# Single layers that contain selenium: mean nearest-neighbour distance, work function and density of states near the Fermi level

This table holds mean nearest-neighbour distance, work function and density of states near the Fermi level for 10 single layers that contain selenium. The calculations used r2SCAN as implemented in the unnamed plane-wave code.

<table>
<tr><th>crystal</th><th>mean nearest-neighbour distance (Å)</th><th>work function (eV)</th><th>DOS within 0.2 eV of the Fermi level (states/eV per atom)</th></tr>
<tr><td>TaFeSe4</td><td>2.45</td><td>5.013</td><td>0.243</td></tr>
<tr><td>TaNbMo2Se8</td><td>2.55</td><td>5.630</td><td>0.489</td></tr>
<tr><td>TaMo3Se8</td><td>2.54</td><td>5.471</td><td>0.357</td></tr>
<tr><td>TiTaMo2Se8</td><td>2.54</td><td>5.616</td><td>0.445</td></tr>
<tr><td>TiSe2</td><td>2.55</td><td>5.430</td><td>0.179</td></tr>
<tr><td>ZrTaMo2Se8</td><td>2.57</td><td>5.656</td><td>0.477</td></tr>
<tr><td>TaWMo2Se8</td><td>2.54</td><td>5.540</td><td>0.433</td></tr>
<tr><td>TaSnSe4</td><td>2.62</td><td>5.359</td><td>0.423</td></tr>
<tr><td>HfSn2Te3SeS2</td><td>2.66</td><td>5.575</td><td>0.204</td></tr>
<tr><td>TaMoSe4</td><td>2.56</td><td>5.588</td><td>0.476</td></tr>
</table>

- Crystals with a higher density of states near the Fermi level mostly have a larger work function as well.
- The trend fails for TaSnSe4 and HfSn2Te3SeS2. TaSnSe4 has the higher density of states near the Fermi level of the two, 0.423 states/eV per atom against 0.204 states/eV per atom. Still, its work function is smaller, at 5.359 eV against 5.575 eV.
- In density of states near the Fermi level, TiSe2 sits at the bottom with 0.179 states/eV per atom. TaNbMo2Se8 sits at the top with 0.489 states/eV per atom.
- The 6 crystals that contain molybdenum have a mean density of states near the Fermi level of 0.446 states/eV per atom. For the others, the mean is 0.262 states/eV per atom.